Crystals that contain tellurium: calculated volume per atom and maximum zone-centre phonon frequency without LO shift

For 8 crystals that contain tellurium, we calculated the volume per atom and maximum zone-centre phonon frequency without LO shift with MACE-MPA-0, using MACE, and the results are collected in the table below. The calculations do not establish that every crystal listed here can be made, and a few of them exist only on paper.

```
crystal               volume per atom (Å³)  max. phonon at Γ, no LO shift (cm⁻¹)
Hf2Ge2TeO (P4mm)                      18.3                                   348
Sr5TeSe4 (I4/m)                       32.5                                   154
ZnTe (P6_422)                         26.6                                   178
MoTe3O12 (Pmmm)                       14.1                                   844
Ge2Sn2Te3Se (P4/mmm)                  28.7                                   131
GaAgTeSe (Fmmm)                       25.1                                   248
In2TeC (R3m)                          25.2                                   454
Pt3Te2Se4 (C2/m)                      24.1                                   196
```

Crystals with a larger volume per atom tend to have a lower maximum zone-centre phonon frequency without LO shift. Compare In2TeC with Pt3Te2Se4. The volume per atom is larger for In2TeC (25.2 Å³ against 24.1 Å³), but the maximum zone-centre phonon frequency without LO shift of In2TeC is higher (454 cm⁻¹ against 196 cm⁻¹). For the 4 crystals that contain selenium, the mean volume per atom comes to 27.6 Å³, against 21.1 Å³ for all others.